Results for films that contain hafnium: band gap and electron affinity

We report the band gap and electron affinity of 9 films that contain hafnium. All values were computed with PBE0@PBE in GPAW 26.7.0. The geometries come from an earlier relaxation with r2SCAN.

| crystal | crystal structure | film | band gap (eV) | electron affinity (eV) |
|---|---|---|---|---|
| HfO2(100) | C2/m | 18.9 Å | 5.9 | 1.36 |
| Hf2N2O(001) | C2/c | 4.8 Å | 2.2 | 1.51 |
| HfSiC2(11-20) | R3m | 9.9 Å | 2.2 | 2.32 |
| Sr2HfSnO6(100) | I4/m | 8.5 Å | 5.0 | 2.71 |
| HfSiO4(110) | I4_1/amd | 4.6 Å | 6.6 | 2.93 |
| HfNbNO3(100) | P2_1 | 9.9 Å | 4.8 | 3.45 |
| HfSnO4(001) | P2_1/c | 10.7 Å | 4.9 | 3.45 |
| HfSnS4(110) | Imma | 10.4 Å | 2.7 | 4.52 |
| HfMoN2O2(001) | C2/m | 13.0 Å | 3.2 | 4.99 |

No systematic dependence of the band gap on the electron affinity appears in these data.